## Films that contain yttrium: surface energy and electron affinity from calculation

For 11 films that contain yttrium, the surface energy and electron affinity were calculated with r2SCAN in the unnamed code, and the table gathers the results.

```
crystal,crystal structure,film,surface energy (J/m²),electron affinity (eV)
YAl4N5(100),C2/m,17.4 Å,2.79,5.01
YVO4(101),I4_1/a,9.1 Å,1.09,2.91
YInB2N4(010),Cm,7.2 Å,0.13,2.85
YAlInN3(11-20),P3m1,8.1 Å,1.76,2.81
YSc2N3(110),I4/mmm,6.9 Å,1.13,2.74
Ba2YNbO6(110),Fm-3m,6.0 Å,1.34,2.43
Y2Sc3AlN6(010),C2/m,14.6 Å,2.42,2.08
YAlO3(11-20),R-3c,10.6 Å,1.52,2.03
Y2ScAlO6(11-20),P-6m2,3.5 Å,1.10,2.01
KYS2(11-20),R-3m,8.1 Å,0.74,2.00
BaY2NiO5(100),Immm,5.6 Å,1.49,1.90
```

Of all the crystals listed, YAl4N5(100) has the highest surface energy (2.79 J/m²) and YInB2N4(010) the lowest surface energy (0.13 J/m²). No clear link between surface energy and electron affinity emerges from these rows. Splitting the table helps: the 5 entries that contain aluminium average 1.92 J/m² in surface energy, the remaining ones 0.99 J/m².